We consider 14 crystals that contain tin. Their formation energy and Debye temperature, given in the table, are results of LDA calculations carried out in CP2K 2026.2.

| crystal | formation energy (eV/atom) | elastic Debye temperature (K) |
|---|---|---|
| Ge5SnC6 (P31m) | 0.48 | 708.53 |
| Si5Sn2Pb (P-42m) | 0.20 | 341.88 |
| Si6SnC (Pm) | 0.18 | 561.47 |
| Si3Sn (P3m1) | 0.13 | 420.61 |
| Si4GeSn3 (P2) | 0.13 | 352.05 |
| Si5GeSn2 (Amm2) | 0.09 | 411.07 |
| Si3Ge5Sn2 (Imm2) | 0.05 | 371.69 |
| GeSn3 (P2/m) | 0.05 | 238.20 |
| Ge3Sn5 (P-43m) | 0.05 | 257.12 |
| ZnCdSn2Sb4 (I-4) | -0.01 | 209.40 |
| GeSnTeSe (P4/mmm) | -0.18 | 271.66 |
| ZnSnTeSe (P4/mmm) | -0.24 | 236.43 |
| Ge2SnS3 (P3m1) | -0.38 | 307.90 |
| TiSn3S8 (R-3m) | -0.69 | 308.51 |

In most cases, the crystals whose formation energy is higher are also those whose Debye temperature is higher. The tendency does not hold in every case. Compare GeSn3 and TiSn3S8: the former has the higher formation energy (0.05 eV/atom against -0.69 eV/atom), but its Debye temperature is lower (238.20 K against 308.51 K).